Results for point defects in crystals that contain sulfur: outward shift of the neighbours, gap between filled and empty levels, maximum shift of a host atom and defect formation energy

Listed below are 14 point defects in crystals that contain sulfur with their outward shift of the neighbours, gap between filled and empty levels, maximum shift of a host atom and defect formation energy, as obtained from r2SCAN calculations in VASP.

| crystal | crystal structure | defect | mean outward shift of neighbours (Å) | gap between filled and empty levels (eV) | max. shift of a host atom (Å) | defect formation energy (eV) |
|---|---|---|---|---|---|---|
| Mg4TeSe2S | Cm | S-on-Te antisite, cell of 32 atoms | -0.26 | 2.8 | 0.270 | -1.182 |
| Zn2SeS | R3m | Zn vacancy (next to 1 S and 3 Se), cell of 27 atoms | -0.13 | 0.0 | 0.163 | 3.832 |
| Zn6TeSe3S2 | P3m1 | S-on-Se antisite (site 1 of 3), cell of 36 atoms | -0.09 | 0.8 | 0.104 | -0.216 |
| Cd4TeSeS2 | Amm2 | Cd-on-Te antisite, cell of 32 atoms | -0.07 | 0.4 | 0.759 | 3.026 |
| Al8Te4SeS3 | – | Se-on-Te antisite (site 1 of 2), sheet, cell of 32 atoms | -0.06 | 1.7 | 0.089 | -1.024 |
| BiSbS3 | – | Sb-on-S antisite (next to 1 Bi and 2 Sb), sheet, cell of 20 atoms | -0.02 | 0.0 | 0.135 | 1.411 |
| FeS2 | Pnnm | S vacancy, cell of 23 atoms | -0.01 | 0.3 | 0.236 | 2.407 |
| PbSnS2 | Amm2 | S-on-Pb antisite, cell of 24 atoms | 0.06 | 0.1 | 0.183 | 2.799 |
| AlInS3 | R3c | Al vacancy, cell of 29 atoms | 0.09 | 0.0 | 0.238 | 6.397 |
| CdPb3Se3S | R3m | Pb-on-Cd antisite, cell of 32 atoms | 0.13 | 0.6 | 0.128 | 0.060 |
| PdSnS | Pca2_1 | Sn-on-Pd antisite, cell of 24 atoms | 0.13 | 0.0 | 0.205 | 2.014 |
| ZnHgS2 | P3m1 | Hg-on-Zn antisite, cell of 36 atoms | 0.18 | 0.7 | 0.189 | 1.466 |
| Na3AgS2 | Ibam | S-on-Ag antisite, cell of 24 atoms | 0.21 | 0.5 | 0.360 | 1.292 |
| Sn2SO3 | R-3m | Sn vacancy (6-fold site), cell of 23 atoms | 0.37 | 0.0 | 0.411 | 10.132 |

A tendency is seen for the gap between filled and empty levels to be smaller where the defect formation energy is higher. An exception to this tendency is the Cd-on-Te antisite in Cd4TeSeS2: its defect formation energy is higher than that of the Sb-on-S antisite in BiSbS3 (3.026 eV against 1.411 eV), yet its gap between filled and empty levels is larger (0.4 eV against 0.0 eV). A mean gap between filled and empty levels of 1.4 eV is obtained for the 4 crystals that contain tellurium, compared with 0.2 eV for the others. All defects are treated as neutral. Their energies refer to atoms exchanged with the pure elements.